Computed values of shear modulus, transverse speed of sound and maximum zone-centre phonon frequency without LO shift for crystals that contain tantalum

The shear modulus, transverse speed of sound and maximum zone-centre phonon frequency without LO shift of 11 crystals that contain tantalum were obtained from EAM calculations run in LAMMPS, and the results are tabulated here.

| crystal | structure | shear modulus (GPa) | transverse speed of sound (km/s) | max. phonon at Γ, no LO shift (cm⁻¹) |
|---|---|---|---|---|
| Ta8Au | I4/mmm | 61 | 1.9 | 155 |
| TaCu5 | P6_322 | 48 | 2.1 | 275 |
| Ta6W | Fmmm | 76 | 2.1 | 185 |
| Ti2TaCo3 | Cm | 44 | 2.2 | 334 |
| Ta5Mo3 | R32 | 82 | 2.4 | 280 |
| Ta4W5 | P-3m1 | 110 | 2.5 | 187 |
| TaW3 | Cmmm | 128 | 2.6 | 222 |
| TaW2Mo | Pmmm | 121 | 2.7 | 241 |
| TaW6Mo | P2/m | 140 | 2.8 | 251 |
| TaWMo2 | Heusler | 112 | 2.8 | 241 |
| TiTaMo2 | P2/m | 84 | 2.8 | 275 |

In most cases, a higher shear modulus went with a higher transverse speed of sound. TaW3 and TiTaMo2 went against this. With a shear modulus of 128 GPa, TaW3 exceeded TiTaMo2, at 84 GPa, yet the transverse speed of sound of TaW3 was 2.6 km/s and thus lower than the 2.8 km/s of TiTaMo2. Of the crystals in the table, 6 contain tungsten. Their shear modulus averaged 114 GPa, whereas the others averaged 64 GPa. The shear modulus ranged from 44 GPa for Ti2TaCo3 to 140 GPa for TaW6Mo.